Formation energy and band gap computed for crystals of space group I-4

The following data cover 16 crystals of space group I-4. For each crystal they give the formation energy and band gap, calculated with PBE in ABINIT.

| crystal | formation energy (eV/atom) | band gap (eV) |
|---|---|---|
| BaSrRuSnO6 | -1.882 | 0.000 |
| ZnIn2Se4 | -0.600 | 0.970 |
| Ga5AsP4 | -0.412 | 1.288 |
| SiGeSn2O8 | -1.701 | 1.389 |
| AlAgSi2N4 | -0.742 | 1.704 |
| AlCuSi2N4 | -0.898 | 2.058 |
| SrZrTiPbO6 | -2.775 | 2.538 |
| SrHfTiPbO6 | -2.805 | 2.623 |
| NaAlSi2N4 | -0.937 | 3.018 |
| SnSiO4 | -1.994 | 3.200 |
| ZrHfTi2O8 | -3.212 | 3.216 |
| ZrHfGe2O8 | -2.529 | 3.978 |
| TiSiO4 | -2.895 | 4.022 |
| Ba2WMoO8 | -2.611 | 4.141 |
| Hf2SiGeO8 | -2.792 | 4.498 |
| SiGeO4 | -2.156 | 4.636 |

Of the crystals listed, SiGeO4 has the largest band gap, at 4.636 eV. The smallest band gap belongs to BaSrRuSnO6, at 0.000 eV. In most cases, a larger band gap goes with a lower formation energy. A counterexample is found in SiGeO4 and SrHfTiPbO6. With 4.636 eV against 2.623 eV, SiGeO4 has the larger band gap. With -2.156 eV/atom against -2.805 eV/atom, its formation energy is still higher than that of SrHfTiPbO6. The tendency also fails for AlAgSi2N4 and BaSrRuSnO6. Of the two, AlAgSi2N4 has the larger band gap, at 1.704 eV, while BaSrRuSnO6 has 0.000 eV. The formation energy of AlAgSi2N4, at -0.742 eV/atom, is higher than that of BaSrRuSnO6, at -1.882 eV/atom.